Table of crystals of space group P-3m1 with net spin moment per atom and density of states near the Fermi level

Below are 6 crystals of space group P-3m1. Their net spin moment per atom and density of states near the Fermi level were calculated with revPBE. The program was FLEUR MaX-R8.1. Structure relaxation was done separately, with PBE. Unlike the other values, the mean atomic mass is fixed by the formula.

```
crystal     mean atomic mass (u)  net moment per atom (μB)  DOS within 0.2 eV of the Fermi level (states/eV per atom)
MnCo2RuPb2                   115                       0.9                                                      0.544
CoAg                          83                       0.8                                                      0.594
MnCo2RuGe2                    70                       0.8                                                      0.438
CoCu                          61                       0.8                                                      0.528
Nb2CrWN4                      60                       0.1                                                      0.362
Ti2CrWN4                      48                       0.3                                                      0.423
```

The largest net spin moment per atom in the table belongs to MnCo2RuPb2, at 0.9 μB. The smallest belongs to Nb2CrWN4, at 0.1 μB. Crystals with a higher mean atomic mass mostly have a larger net spin moment per atom as well. Not every pair follows the trend. For Nb2CrWN4, the mean atomic mass is 60 u and the net spin moment per atom is 0.1 μB. For Ti2CrWN4, they are 48 u and 0.3 μB. So Nb2CrWN4 has the higher mean atomic mass but the smaller net spin moment per atom.